# Calculated density of states near the Fermi level, substitution energy, distance to the site's neighbours and change in volume per atom of point defects in crystals that contain carbon

The density of states near the Fermi level, substitution energy, distance to the site's neighbours and change in volume per atom of 9 point defects in crystals that contain carbon follow, all computed in VASP with PBE.

```json
[
  {"crystal": "NbSi3C4", "crystal structure": "P3m1", "defect": "N-doped, cell of 32 atoms", "DOS within 0.4 eV of the Fermi level (states/eV per atom)": 0.268, "substitution energy (eV)": -1.5, "mean distance to neighbours (Å)": 1.891, "change in volume (%)": -0.55},
  {"crystal": "Sc2Nb2BC", "crystal structure": "Cm", "defect": "S-doped, cell of 24 atoms", "DOS within 0.4 eV of the Fermi level (states/eV per atom)": 0.598, "substitution energy (eV)": -1.1, "mean distance to neighbours (Å)": 2.438, "change in volume (%)": 2.40},
  {"crystal": "TiWPC", "crystal structure": "P-6m2", "defect": "S-doped, cell of 32 atoms", "DOS within 0.4 eV of the Fermi level (states/eV per atom)": 0.397, "substitution energy (eV)": -0.6, "mean distance to neighbours (Å)": 2.517, "change in volume (%)": 0.11},
  {"crystal": "LaB4C2", "crystal structure": "Amm2", "defect": "S-doped, cell of 28 atoms", "DOS within 0.4 eV of the Fermi level (states/eV per atom)": 0.137, "substitution energy (eV)": -0.2, "mean distance to neighbours (Å)": 2.583, "change in volume (%)": 13.41},
  {"crystal": "Ta2NbSiC2", "crystal structure": "I4mm", "defect": "Hf-doped, cell of 30 atoms", "DOS within 0.4 eV of the Fermi level (states/eV per atom)": 0.335, "substitution energy (eV)": -0.2, "mean distance to neighbours (Å)": 2.227, "change in volume (%)": 0.61},
  {"crystal": "Ta2NbC3", "crystal structure": "I4/mmm", "defect": "B-doped, cell of 30 atoms", "DOS within 0.4 eV of the Fermi level (states/eV per atom)": 0.312, "substitution energy (eV)": 0.0, "mean distance to neighbours (Å)": 2.247, "change in volume (%)": 0.49},
  {"crystal": "TaC", "crystal structure": "WC type", "defect": "Se-doped, cell of 36 atoms", "DOS within 0.4 eV of the Fermi level (states/eV per atom)": 0.619, "substitution energy (eV)": 0.2, "mean distance to neighbours (Å)": 2.507, "change in volume (%)": 3.18},
  {"crystal": "Hf5C2N3", "crystal structure": "C2/m", "defect": "S-doped, cell of 30 atoms", "DOS within 0.4 eV of the Fermi level (states/eV per atom)": 0.240, "substitution energy (eV)": 2.3, "mean distance to neighbours (Å)": 2.474, "change in volume (%)": 3.08},
  {"crystal": "Ta3NbC4", "crystal structure": "P-6m2", "defect": "Cl-doped, cell of 32 atoms", "DOS within 0.4 eV of the Fermi level (states/eV per atom)": 0.387, "substitution energy (eV)": 3.1, "mean distance to neighbours (Å)": 2.578, "change in volume (%)": 3.68}
]
```

Across the table, distances to the site's neighbours and changes in volume per atom mostly rise together. Compare S-doped TiWPC with S-doped Sc2Nb2BC: the distance to the site's neighbours of S-doped TiWPC is larger at 2.517 Å (against 2.438 Å), but its change in volume per atom of 0.11 % is smaller than the 2.40 % of S-doped Sc2Nb2BC.